**Crystals that contain zirconium: mean nearest-neighbour distance and formation energy**

Below are 9 crystals that contain zirconium with their mean nearest-neighbour distance and formation energy. The values come from calculations with LDA, run in VASP 6.6.1.

```
crystal            mean nearest-neighbour distance (Å)  formation energy (eV/atom)
ZrTi7Si8 (Pmmm)                                 2.6095                     -0.6165
ZrNbC (P2/m)                                    2.1800                     -0.5744
ZrHf2TiS8 (P-42m)                               2.4306                     -1.4298
Zr2Se3S (P3m1)                                  2.6185                     -1.4310
ZrSnPb2O6 (Pmm2)                                2.1140                     -2.2841
BaZrAg2Sb4 (P4mm)                               2.9413                     -0.4770
ZrHgIr4 (F-43m)                                 2.7343                     -0.2154
Zr2TiWSi4 (Pm)                                  2.5061                     -0.6851
SrMg4Zr (P-6m2)                                 2.9931                      0.1132
```

The mean nearest-neighbour distance is largest for SrMg4Zr (2.9931 Å) and smallest for ZrSnPb2O6 (2.1140 Å). Crystals with a larger mean nearest-neighbour distance mostly have a higher formation energy. One exception is Zr2Se3S. It has a larger mean nearest-neighbour distance than ZrNbC (2.6185 Å against 2.1800 Å), but a lower formation energy (-1.4310 eV/atom against -0.5744 eV/atom).